## Computed change in volume per atom and distance to the site's neighbours for point defects in crystals that contain lithium

Below are 6 point defects in crystals that contain lithium with their change in volume per atom and distance to the site's neighbours. We computed them with MACE-MPA-0, using MACE.

```
crystal    crystal structure                      defect  change in volume (%)  mean distance to neighbours (Å)
Li2NbAsO6                 R3   P-doped, cell of 40 atoms                  -1.5                            1.750
Li2ZnCdP2                R3m                    14.3% Bi                   1.6                            2.982
NaLiTa2O6                 R3   W-doped, cell of 40 atoms                   0.1                            2.002
Li4Br3Cl               Pm-3m   O-doped, cell of 32 atoms                  -2.0                            2.121
LiIO3                   P6_3  Si-doped, cell of 30 atoms                  -2.2                            1.586
LiTaS2              P6_3/mmc  Mg-doped, cell of 32 atoms                  -0.3                            2.568
```

- In most cases, the crystal with the larger change in volume per atom also has the larger distance to the site's neighbours.
- Compare P-doped Li2NbAsO6 and O-doped Li4Br3Cl. P-doped Li2NbAsO6 has a larger change in volume per atom (-1.5 %, against -2.0 % for O-doped Li4Br3Cl), but a smaller distance to the site's neighbours (1.750 Å, against 2.121 Å).
- Crystals that contain oxygen (3 of them) average 1.779 Å in distance to the site's neighbours, the rest 2.557 Å.
- The distance to the site's neighbours is largest for Li2ZnCdP2 with 14.3% Bi, with 2.982 Å, and smallest for Si-doped LiIO3, with 1.586 Å.